### Computed density, minimum direct gap and electronic permittivity in crystals that contain titanium

The table lists the density, minimum direct gap and electronic permittivity of 6 crystals that contain titanium, calculated with PBEsol in Quantum ESPRESSO.

| crystal | structure | density (g/cm³) | minimum direct gap (eV) | electronic relative permittivity |
|---|---|---|---|---|
| Na2TiCl6 | Fm-3m | 2.373 | 1.95 | 3.82 |
| PbTiO3 | Amm2 | 8.188 | 2.30 | 7.48 |
| Cs2TiF6 | P-3m1 | 4.339 | 5.06 | 2.48 |
| SrTiO3 | Amm2 | 5.156 | 2.31 | 6.16 |
| SrCaTi2O6 | I-42m | 4.646 | 2.24 | 6.31 |
| Cs4TiSe4 | P-43m | 4.211 | 2.18 | 4.12 |

The density ranges from 2.373 g/cm³ for Na2TiCl6 to 8.188 g/cm³ for PbTiO3. The electronic permittivity generally follows the density. A higher density usually comes with a higher electronic permittivity, though not in every case. One counterexample is Cs2TiF6, whose density of 4.339 g/cm³ is higher than that of Na2TiCl6 (2.373 g/cm³), although its electronic permittivity, 2.48, is lower than the 3.82 of Na2TiCl6. The 3 crystals that contain oxygen have a mean density of 5.997 g/cm³, compared with 3.641 g/cm³ for the others.